Calculated degrees of spin polarisation near the Fermi level for crystals of space group P-3m1

The values in the following table, the degrees of spin polarisation near the Fermi level of 8 crystals of space group P-3m1, were obtained from r2SCAN+rVV10 calculations in VASP. Before these calculations, the structures were relaxed with PBE, which is not the method used for the values themselves. Only the mean atomic mass is not a calculated result. It is obtained from the formula.

```
crystal   degree of spin polarisation (%)  mean atomic mass (u)
Mn3HgTe4                            23.72                   109
Hf2CrN3                              9.25                    75
TiSn                                24.51                    83
CrAuSe2                             39.68                   102
CrAuTe2                             35.17                   126
MnCrSb2                             24.91                    88
MnCrBi2                             60.17                   131
Mn3CdTe4                            20.71                    98
```

- The mean atomic mass and the degree of spin polarisation near the Fermi level largely go together: a higher mean atomic mass usually comes with a higher degree of spin polarisation near the Fermi level.
- Not every pair fits, however. Compared with MnCrSb2, Mn3HgTe4 has the higher mean atomic mass, 109 u against 88 u, and still its degree of spin polarisation near the Fermi level of 23.72 % is lower than the 24.91 % of MnCrSb2.
- Mn3CdTe4 and TiSn likewise break the trend: Mn3CdTe4 has the higher mean atomic mass (98 u against 83 u), yet its degree of spin polarisation near the Fermi level of 20.71 % is lower than the 24.51 % found for TiSn.